Computed substitution energy, distance to the site's neighbours and change in volume per atom for nitrogen-doped crystals that contain sulfur

For 9 nitrogen-doped crystals that contain sulfur I calculated substitution energy, distance to the site's neighbours and change in volume per atom with r2SCAN. The runs were done in the unnamed plane-wave code, and the results are in the table.

| crystal | crystal structure | defect | substitution energy (eV) | mean distance to neighbours (Å) | change in volume (%) |
|---|---|---|---|---|---|
| AgSbS | Pnma | N-doped, cell of 24 atoms | 2.839 | 2.146 | -3.796 |
| Cu3AsS4 | Pmn2_1 | N-doped, cell of 32 atoms | 1.898 | 1.930 | -3.010 |
| HgS | zinc blende | N-doped, cell of 32 atoms | 3.681 | 2.186 | -2.887 |
| CdCu2SnS4 | I-42m | N-doped, cell of 32 atoms | 2.578 | 2.035 | -2.697 |
| V5S4 | I4/m | N-doped, cell of 27 atoms | 1.097 | 2.150 | -2.148 |
| PaSO | half-Heusler | N-doped, cell of 24 atoms | -3.175 | 2.243 | -1.557 |
| La4Se3S | Pm-3m | N-doped, cell of 32 atoms | 2.616 | 2.718 | -1.204 |
| Y2CS | R-3m | N-doped, cell of 28 atoms | -2.638 | 2.524 | -1.170 |
| OsS2 | Pa-3 | N-doped, cell of 48 atoms | 3.469 | 2.198 | -1.083 |

There is a positive tendency between distance to the site's neighbours and change in volume per atom. Where the distance to the site's neighbours is larger, the change in volume per atom is mostly larger too. N-doped La4Se3S and N-doped OsS2 do not fit the tendency. The distance to the site's neighbours of N-doped La4Se3S is larger (2.718 Å against 2.198 Å), while its change in volume per atom is smaller (-1.204 % against -1.083 %). The largest distance to the site's neighbours in the table belongs to N-doped La4Se3S (2.718 Å), the smallest to N-doped Cu3AsS4 (1.930 Å).